**Iron-doped crystals: substitution energy and density of states near the Fermi level**

The following 19 iron-doped crystals were calculated with PBEsol in VASP, and the table gives their substitution energy and density of states near the Fermi level.

| crystal | crystal structure | defect | substitution energy (eV) | DOS within 0.4 eV of the Fermi level (states/eV per atom) |
|---|---|---|---|---|
| HfCo2 | cubic Laves | Fe-doped, cell of 24 atoms | 0.1 | 1.257 |
| LaRuSi | P4/nmm | Fe-doped, cell of 24 atoms | 0.6 | 0.689 |
| Mo | bcc | Fe-doped, cell of 32 atoms | 0.6 | 0.665 |
| TiAlCo2 | Heusler | Fe-doped, cell of 32 atoms | 0.1 | 0.594 |
| Co2NiS4 | spinel | Fe-doped, cell of 28 atoms | 0.3 | 0.562 |
| TiNiSi2 | Pmmm | Fe-doped, cell of 32 atoms | 0.4 | 0.549 |
| HfCo2Sn | Heusler | Fe-doped, cell of 32 atoms | 0.2 | 0.542 |
| TaW5Mo2 | Pm | Fe-doped, cell of 32 atoms | 0.9 | 0.508 |
| TiAl4Cu | Cmmm | Fe-doped, cell of 24 atoms | -0.8 | 0.502 |
| IrO2 | P4_2/mnm | Fe-doped, cell of 24 atoms | -1.3 | 0.492 |
| TiCrN2 | P4/mmm | Fe-doped, cell of 32 atoms | 0.9 | 0.465 |
| Zr2W2C3 | R3m | Fe-doped, cell of 28 atoms | 1.1 | 0.401 |
| Al2Cu | I4/mcm | Fe-doped, cell of 24 atoms | -0.3 | 0.399 |
| Cu3AuSn4 | P-3m1 | Fe-doped, cell of 32 atoms | 0.5 | 0.383 |
| Cu2Sb | P4/nmm | Fe-doped, cell of 24 atoms | 0.3 | 0.368 |
| MgAl2Cu | Cmcm | Fe-doped, cell of 32 atoms | 0.3 | 0.362 |
| CoNi3Si4 | Pm | Fe-doped, +2% biaxial strain in the (100) plane, cell of 32 atoms | 0.3 | 0.322 |
| Pt2SiGe | Pmc2_1 | Fe-doped, cell of 32 atoms | 0.3 | 0.271 |
| CoNiSi4 | Pmmn | Fe-doped, cell of 24 atoms | 0.3 | 0.241 |

In this table the density of states near the Fermi level is highest for Fe-doped HfCo2 and lowest for Fe-doped CoNiSi4, with values of 1.257 states/eV per atom and 0.241 states/eV per atom. Within this set, the density of states near the Fermi level does not follow the substitution energy in any evident way. Energies are for neutral defects, with the pure elements as the source and sink of exchanged atoms.